The table below lists the distance to the site's neighbours and change in volume per atom of 12 phosphorus-doped crystals that contain oxygen. All values were calculated with MACE-MPA-0 in MACE 0.3.16.

<table>
<tr><th>crystal</th><th>crystal structure</th><th>defect</th><th>mean distance to neighbours (Å)</th><th>change in volume (%)</th></tr>
<tr><td>SiGeSn2O8</td><td>Immm</td><td>P-doped, cell of 24 atoms</td><td>2.3188</td><td>11.427</td></tr>
<tr><td>Mg2CdO3</td><td>P-3m1</td><td>P-doped, cell of 24 atoms</td><td>2.4248</td><td>5.888</td></tr>
<tr><td>ZrHf3O8</td><td>P1</td><td>P-doped, cell of 24 atoms</td><td>2.4199</td><td>5.238</td></tr>
<tr><td>LiCoO2</td><td>R-3m</td><td>P-doped, cell of 28 atoms</td><td>2.2774</td><td>5.087</td></tr>
<tr><td>OsO2</td><td>P4_2/mnm</td><td>P-doped, cell of 24 atoms</td><td>2.1006</td><td>4.924</td></tr>
<tr><td>MgTa2O6</td><td>P4_2/mnm</td><td>P-doped, cell of 36 atoms</td><td>2.3461</td><td>3.701</td></tr>
<tr><td>ZnCdO2</td><td>R3m</td><td>P-doped, cell of 28 atoms</td><td>2.3842</td><td>2.808</td></tr>
<tr><td>BaReO3</td><td>cubic perovskite</td><td>P-doped, cell of 40 atoms</td><td>2.1316</td><td>2.784</td></tr>
<tr><td>SiGeN2O</td><td>Cm</td><td>P-doped, cell of 30 atoms</td><td>2.1696</td><td>2.572</td></tr>
<tr><td>Y2O3</td><td>Ia-3</td><td>P-doped, cell of 40 atoms</td><td>2.6520</td><td>2.374</td></tr>
<tr><td>HfSO</td><td>P2_13</td><td>P-doped, cell of 24 atoms</td><td>2.9369</td><td>0.180</td></tr>
<tr><td>Cu2O</td><td>Pn-3m</td><td>P-doped, cell of 48 atoms</td><td>1.9808</td><td>-0.194</td></tr>
</table>

Of all the crystals in the table, P-doped SiGeSn2O8 has the largest change in volume per atom, at 11.427 %, and P-doped Cu2O has the smallest change in volume per atom, at -0.194 %. The distance to the site's neighbours and the change in volume per atom show no clear connection in these results.